# The effective electron mass and minimum direct gap of crystals that contain silicon

The table below lists the effective electron mass and minimum direct gap of 11 crystals that contain silicon, all calculated with PBE in CP2K.

| crystal | structure | electron mass (mₑ) | minimum direct gap (eV) |
|---|---|---|---|
| Sc2ZrSiO7 | Cm | 2.2 | 4.48 |
| ScGaSi2O7 | C2 | 0.6 | 3.94 |
| Y2Si2O7 | C2/m | 0.5 | 4.86 |
| TiSi4C5 | R3m | 0.5 | 1.24 |
| Si2GeSnO8 | R3m | 0.5 | 2.89 |
| TiSi3Ge4 | P-43m | 0.4 | 0.59 |
| Hf2SiGeO8 | Pmmm | 0.3 | 1.40 |
| MgZnSiGeO6 | R3 | 0.3 | 3.43 |
| SiGeSnN4 | Pm | 0.3 | 1.66 |
| SiGeSnS6 | P2 | 0.2 | 0.76 |
| SiSn | R3m | 0.1 | 0.39 |

If you sort the crystals by effective electron mass, the minimum direct gap generally climbs along with it, if not at every single step. Not all crystals follow this pattern. The effective electron mass is larger for TiSi4C5 (0.5 mₑ) than for MgZnSiGeO6 (0.3 mₑ), whereas the minimum direct gap of TiSi4C5 (1.24 eV) is smaller than that of MgZnSiGeO6 (3.43 eV). Looking down the minimum direct gap column, the largest value belongs to Y2Si2O7 (4.86 eV) and the smallest to SiSn (0.39 eV). If we split the table, the 6 crystals that contain oxygen come to a mean minimum direct gap of 3.50 eV, against 0.93 eV for all others.